Calculated distance to the site's neighbours and substitution energy of cadmium-doped crystals

This table covers 8 cadmium-doped crystals. The distance to the site's neighbours and substitution energy shown for each were calculated with PBEsol, with VASP as the code.

| crystal | crystal structure | defect | mean distance to neighbours (Å) | substitution energy (eV) |
|---|---|---|---|---|
| InSb | zinc blende | Cd-doped, cell of 32 atoms | 2.784 | 0.362 |
| ScAlGa2N4 | P-42m | Cd-doped, cell of 32 atoms | 2.208 | 5.222 |
| AlGa3SbAs3 | Amm2 | Cd-doped, cell of 32 atoms | 2.613 | 0.856 |
| NaScO2 | R-3m | Cd-doped, +4.5% biaxial strain in the (0001) plane, cell of 28 atoms | 2.562 | 3.205 |
| InCu3O2 | R-3m | Cd-doped, cell of 24 atoms | 2.411 | 0.447 |
| MgCr2O4 | I4_1/amd | Cd-doped, cell of 28 atoms | 2.242 | 3.131 |
| AlGaIn2As4 | R3m | Cd-doped, cell of 32 atoms | 2.594 | 0.895 |
| Al3Cu | P-3m1 | Cd-doped, cell of 36 atoms | 2.824 | 0.564 |

Of all the crystals listed, Cd-doped Al3Cu has the largest distance to the site's neighbours at 2.824 Å, while Cd-doped ScAlGa2N4 has the smallest at 2.208 Å. As a rule of thumb for this table, the larger the distance to the site's neighbours, the lower the substitution energy, although the trend is not strict. One exception is Cd-doped AlGa3SbAs3 compared with Cd-doped InCu3O2: Cd-doped AlGa3SbAs3 has the larger distance to the site's neighbours of the two (2.613 Å against 2.411 Å), yet its substitution energy is higher (0.856 eV against 0.447 eV). Defect energies are given for neutral defects, with atoms exchanged with the pure elements.